# How crystals of space group P4/mmm that contain nitrogen differ in density, lattice parameter a and Fermi velocity

Collected below are 11 crystals of space group P4/mmm that contain nitrogen and their density, lattice parameter a and Fermi velocity, each value the result of a PBE calculation in CP2K.

<table>
<tr><th>crystal</th><th>density (g/cm³)</th><th>a (Å)</th><th>mean Fermi velocity (×10⁵ m/s)</th></tr>
<tr><td>Ta2CN</td><td>14.88</td><td>3.1275</td><td>9.706</td></tr>
<tr><td>Hf2SN</td><td>11.74</td><td>3.4267</td><td>8.390</td></tr>
<tr><td>HfNbCN</td><td>10.81</td><td>3.1715</td><td>7.760</td></tr>
<tr><td>ZrNbCN</td><td>7.46</td><td>3.1988</td><td>7.709</td></tr>
<tr><td>TiWN2</td><td>10.96</td><td>3.0314</td><td>6.327</td></tr>
<tr><td>ZrMoCN</td><td>7.82</td><td>3.1400</td><td>5.784</td></tr>
<tr><td>ZrCrN2</td><td>6.51</td><td>3.1481</td><td>5.593</td></tr>
<tr><td>TiCrN2</td><td>5.72</td><td>2.9788</td><td>5.579</td></tr>
<tr><td>TiMoN2</td><td>7.21</td><td>3.0301</td><td>5.254</td></tr>
<tr><td>NbCrCN</td><td>6.84</td><td>3.1128</td><td>5.187</td></tr>
<tr><td>ZrMoN2</td><td>8.03</td><td>3.1522</td><td>5.038</td></tr>
</table>

Ta2CN tops the list for Fermi velocity with 9.706 ×10⁵ m/s, while ZrMoN2 comes last with 5.038 ×10⁵ m/s. As a rule, Fermi velocity and density rise together in this table. The tendency has exceptions, among them ZrCrN2 and ZrMoN2. Although the Fermi velocity of ZrCrN2 is higher, at 5.593 ×10⁵ m/s against 5.038 ×10⁵ m/s, its density is lower: 6.51 g/cm³ against 8.03 g/cm³. Split the table in two. The 3 crystals that contain molybdenum average 5.359 ×10⁵ m/s in Fermi velocity, the remainder 7.031 ×10⁵ m/s. Consider TiCrN2 5.579 ×10⁵ m/s, TiMoN2 5.254 ×10⁵ m/s, TiWN2 6.327 ×10⁵ m/s. One element moves down its group at each step, but the Fermi velocity goes up at some steps and down at others.

One known tendency of PBE is to give slightly larger volumes than measured, and hence slightly low densities.